For 9 point defects in crystals that contain boron, the substitution energy, change in volume per atom, distance to the site's neighbours and maximum gap near the Fermi level given here were calculated with PBE, using the unnamed plane-wave code.

| crystal | crystal structure | defect | substitution energy (eV) | change in volume (%) | mean distance to neighbours (Å) | max. gap near the Fermi level (eV) |
|---|---|---|---|---|---|---|
| GaBO3 | R-3c | Si-doped, cell of 40 atoms | 2.59 | 3.400 | 1.67 | 3.366 |
| InBO3 | R-3c | Si-doped, cell of 40 atoms | 2.10 | 3.213 | 1.60 | 2.147 |
| BN | zinc blende | Al-doped, cell of 54 atoms | 2.55 | 2.726 | 1.76 | 4.286 |
| SrSnB2O6 | R-3 | Bi-doped, cell of 40 atoms | 2.49 | 2.709 | 2.26 | 2.580 |
| Al3BN4 | Cmc2_1 | Si-doped, cell of 64 atoms | 0.89 | 1.365 | 1.78 | 3.602 |
| BP | I-4m2 | Si-doped, +1.5% biaxial strain in the (001) plane, cell of 32 atoms | 2.10 | 1.308 | 2.20 | 1.045 |
| BSb | zinc blende | Be-doped, cell of 32 atoms | -0.24 | 1.095 | 2.35 | 0.679 |
| GaB5As6 | Cm | Se-doped, cell of 36 atoms | 1.48 | 0.344 | 2.16 | 0.233 |
| AlB2P3 | Cmc2_1 | Si-doped, cell of 72 atoms | 1.37 | -0.399 | 2.31 | 0.924 |

Of all entries, the maximum gap near the Fermi level is largest for Al-doped BN and smallest for Se-doped GaB5As6, the values being 4.286 eV and 0.233 eV respectively. In general, a larger maximum gap near the Fermi level goes together with a larger change in volume per atom in this set, although the relation is not strict. The tendency does not hold for Si-doped Al3BN4 and Si-doped InBO3. With a maximum gap near the Fermi level of 3.602 eV, Si-doped Al3BN4 exceeds Si-doped InBO3 (2.147 eV) in this respect, but its change in volume per atom of 1.365 % is smaller than that of Si-doped InBO3, which is 3.213 %. The energies listed apply to neutral defects, where atoms are exchanged with the pure elements.